## Calculated minimum direct gap, electron affinity and ionisation energy for films that contain arsenic

This memo reports minimum direct gap, electron affinity and ionisation energy for 6 films that contain arsenic. All values come from rev-vdW-DF2 calculations in VASP. The structures are relaxed with PBE first and then used as they are.

```
crystal	crystal structure	film	minimum direct gap (eV)	electron affinity (eV)	ionisation energy (eV)
Al5As4P(11-20)	R3m	6.0 Å	0.4	5.185	5.6
Al4BiSbAs2(11-20)	R3m	10.7 Å	0.7	4.477	4.9
InAs(11-20)	wurtzite	8.7 Å	0.9	4.353	5.2
ZnAs(001)	Pbca	11.5 Å	0.7	4.340	4.9
AlIn2AsP2(11-20)	P3m1	8.3 Å	1.3	4.194	5.5
In2SbAs(100)	Pmn2_1	4.5 Å	1.4	3.962	5.1
```

At 1.4 eV, the minimum direct gap of In2SbAs(100) is the largest in the set. Al5As4P(11-20) has the smallest, 0.4 eV. In general, where the electron affinity is larger, the minimum direct gap is smaller. The trend fails for InAs(11-20) against ZnAs(001): InAs(11-20) leads in electron affinity (4.353 eV against 4.340 eV), but its minimum direct gap is larger (0.9 eV against 0.7 eV). Splitting the table, the 3 crystals that contain indium give a mean minimum direct gap of 1.2 eV, the remaining ones 0.6 eV.